Calculated elastic constant C44, minimum direct gap, elastic constant C11 and longitudinal speed of sound for crystals of two elements

Below are 10 crystals of two elements. For each one, the table shows the elastic constant C44, minimum direct gap, elastic constant C11 and longitudinal speed of sound that come out of our r2SCAN calculations in the unnamed plane-wave code.

```
crystal,structure,C44 (GPa),minimum direct gap (eV),C11 (GPa),longitudinal speed of sound (km/s)
SnO2,I-42d,4,2.96,33.8,2.4
Cu2O,Pn-3m,6,0.79,139.1,4.7
SiO2,I-42d,23,6.57,89.5,5.5
ZnSe,R3m,25,1.90,107.8,4.5
InP,wurtzite,28,1.10,116.9,4.9
GeO2,P3_221,35,4.27,62.0,4.3
InP,zinc blende,46,1.03,97.9,4.9
Si5Sn,P3m1,51,0.69,163.9,7.0
LaN,rock salt,74,0.21,221.9,5.8
MgO,rock salt,157,5.68,311.1,9.8
```

Of all these crystals, SnO2 shows the lowest longitudinal speed of sound at 2.4 km/s, while MgO reaches 9.8 km/s, the highest longitudinal speed of sound here. The table shows a clear tendency. Crystals whose elastic constant C11 is higher mostly have a longitudinal speed of sound that is higher too. Not every pair follows it. Cu2O has an elastic constant C11 of 139.1 GPa and SiO2 one of 89.5 GPa, but the longitudinal speed of sound of Cu2O is 4.7 km/s, which is lower than the 5.5 km/s of SiO2.